Calculations with PBEsol in VASP 6.6.1 provide the minimum direct gap, volume per atom and formation energy of the 14 crystals that contain indium shown in the table below.

```
crystal,structure,minimum direct gap (eV),volume per atom (Å³),formation energy (eV/atom)
Ga3InB2P6,P-4m2,0.34,17.7,-0.1504
AlGaIn2As4,I-4,0.35,25.3,-0.2810
Al3InAs3N,Cm,0.53,20.1,-0.4510
GaInB2N4,Pm,0.68,10.5,-0.4567
InTlI2,P4/mmm,1.27,34.9,-0.6257
Al3InN4,I4/mmm,3.21,9.5,-0.8300
YSc2InN4,P1,0.70,12.4,-1.4263
In3AsO6,R3,2.18,12.7,-1.4509
K4TaInCl12,R-3m,1.72,28.3,-1.6342
ScInCu2O4,P2/m,1.42,13.2,-1.7890
AlInSn2O6,R3,1.56,12.3,-1.8250
VInSi2O8,I-4m2,1.21,10.2,-2.2523
Ba2TaInO6,P4/mmm,1.95,14.4,-2.7114
LuScAlInO6,R3,3.59,11.5,-2.9428
```

As a rule, though with some exceptions, the crystals with a higher formation energy are those with a smaller minimum direct gap. One departure concerns Al3InN4 and VInSi2O8. With a formation energy of -0.8300 eV/atom, Al3InN4 exceeds VInSi2O8 (-2.2523 eV/atom), while its minimum direct gap, at 3.21 eV, is larger than that of VInSi2O8, at 1.21 eV. The formation energy ranges from -2.9428 eV/atom for LuScAlInO6 to -0.1504 eV/atom for Ga3InB2P6.